The table lists the formation energy, product of resistivity and mean free path and density of 8 crystals of space group P-3m1, which we calculate with PBEsol in the unnamed plane-wave code.

```
crystal	formation energy (eV/atom)	resistivity × mean free path (×10⁻¹⁶ Ω m²)	density (g/cm³)
CuAuSn2	-0.1552	9.77	10.2
NiAuSn2	-0.2804	10.29	10.6
AgAuSn2	-0.1298	10.90	10.0
TiCuS2	-0.9995	11.99	5.0
PdPtTe4	-0.3856	13.82	9.3
TiAg	0.0314	15.59	7.7
Y3Mg2In	-0.2890	21.32	4.6
Y3Mg2Sn	-0.3816	25.95	4.7
```

- In most cases a larger product of resistivity and mean free path comes with a lower density.
- A case that does not fit is the comparison of NiAuSn2 (product of resistivity and mean free path 10.29 ×10⁻¹⁶ Ω m², density 10.6 g/cm³) with CuAuSn2 (product of resistivity and mean free path 9.77 ×10⁻¹⁶ Ω m², density 10.2 g/cm³), where the larger product of resistivity and mean free path is accompanied by a higher density.
- Averaging over the 3 crystals that contain gold, we obtain a product of resistivity and mean free path of 10.32 ×10⁻¹⁶ Ω m². The remaining crystals average 17.73 ×10⁻¹⁶ Ω m².
- The largest value of the product of resistivity and mean free path belongs to Y3Mg2Sn (25.95 ×10⁻¹⁶ Ω m²) and the smallest to CuAuSn2 (9.77 ×10⁻¹⁶ Ω m²).